Calculated minimum direct gaps of crystals that contain caesium

For 11 crystals that contain caesium, the minimum direct gaps were calculated with G0W0@PBEsol. The calculations were performed with VASP, and the results are collected in the table. The geometries were not relaxed in these calculations but had been optimized earlier with PBE. Mean atomic masses were obtained from the chemical formulas rather than from the calculations.

```
crystal          structure  mean atomic mass (u)  minimum direct gap (eV)
CsPbI3    cubic perovskite                144.16                      2.2
CsPbBr3   cubic perovskite                115.96                      2.8
Cs2Se             P6_3/mmc                114.93                      3.2
Cs2PtBr6             Fm-3m                104.48                      3.5
Cs2SnCl6             Fm-3m                 66.36                      5.2
CsNbO3                 R3m                 54.76                      5.6
CsI              CsCl type                129.91                      5.7
Cs2IBr              P4/mmm                118.16                      5.8
CsNbO3                Amm2                 54.76                      6.4
CsClO4               F-43m                 38.73                      8.6
CsRbSiF6             F-43m                 40.05                     10.9
```

Of the crystals listed, CsRbSiF6 has the largest minimum direct gap (10.9 eV) and CsPbI3 the smallest minimum direct gap (2.2 eV). In general, a higher mean atomic mass is accompanied by a smaller minimum direct gap. This trend is not followed by CsI and Cs2Se. For CsI, the mean atomic mass is 129.91 u and the minimum direct gap is 5.7 eV, while for Cs2Se they are 114.93 u and 3.2 eV. Thus the mean atomic mass of CsI is higher, but its minimum direct gap is larger. Cs2IBr and Cs2PtBr6 constitute a further exception. The mean atomic mass of Cs2IBr (118.16 u) is higher than that of Cs2PtBr6 (104.48 u), but its minimum direct gap (5.8 eV) is larger than that of Cs2PtBr6 (3.5 eV).